Change in volume per atom and distance to the site's neighbours calculated for phosphorus-doped crystals that contain selenium

The following table reports calculated change in volume per atom and distance to the site's neighbours for 9 phosphorus-doped crystals that contain selenium, obtained with r2SCAN+D3(BJ)-ATM in the unnamed plane-wave code.

```json
[
  {"crystal": "Ba3In2SeO5", "crystal structure": "P4/mmm", "defect": "P-doped, cell of 44 atoms", "change in volume (%)": 0.16, "mean distance to neighbours (Å)": 3.8570},
  {"crystal": "SnSeS", "crystal structure": "P-3m1", "defect": "P-doped, −0.8% biaxial strain in the (0001) plane, cell of 24 atoms", "change in volume (%)": 0.11, "mean distance to neighbours (Å)": 2.6345},
  {"crystal": "Sb2Te2Se", "crystal structure": "R-3m", "defect": "P-doped, cell of 35 atoms", "change in volume (%)": -1.86, "mean distance to neighbours (Å)": 2.6139},
  {"crystal": "KMo3Se3", "crystal structure": "P6_3/m", "defect": "P-doped, cell of 28 atoms", "change in volume (%)": -0.34, "mean distance to neighbours (Å)": 2.5285},
  {"crystal": "Pt5Te2Se8", "crystal structure": "P-3m1", "defect": "P-doped, cell of 45 atoms", "change in volume (%)": -0.69, "mean distance to neighbours (Å)": 2.4144},
  {"crystal": "WMo3SeS7", "crystal structure": "P3m1", "defect": "P-doped, cell of 48 atoms", "change in volume (%)": -0.45, "mean distance to neighbours (Å)": 2.4125},
  {"crystal": "PdSeS", "crystal structure": "Pca2_1", "defect": "P-doped, cell of 24 atoms", "change in volume (%)": -4.58, "mean distance to neighbours (Å)": 2.3199},
  {"crystal": "Ga3InTeSe3", "crystal structure": "P3m1", "defect": "P-doped, −0.75% biaxial strain in the (0001) plane, cell of 32 atoms", "change in volume (%)": -2.35, "mean distance to neighbours (Å)": 2.3046},
  {"crystal": "InAg2BSe4", "crystal structure": "I-4", "defect": "P-doped, cell of 32 atoms", "change in volume (%)": -1.23, "mean distance to neighbours (Å)": 1.9360}
]
```

A larger change in volume per atom is, for most of the crystals, accompanied by a larger distance to the site's neighbours. This trend is not without exceptions. P-doped WMo3SeS7 has a larger change in volume per atom than P-doped Sb2Te2Se (-0.45 % against -1.86 %), yet its distance to the site's neighbours is smaller (2.4125 Å against 2.6139 Å). The largest change in volume per atom in the table belongs to P-doped Ba3In2SeO5 (0.16 %) and the smallest change in volume per atom to P-doped PdSeS (-4.58 %).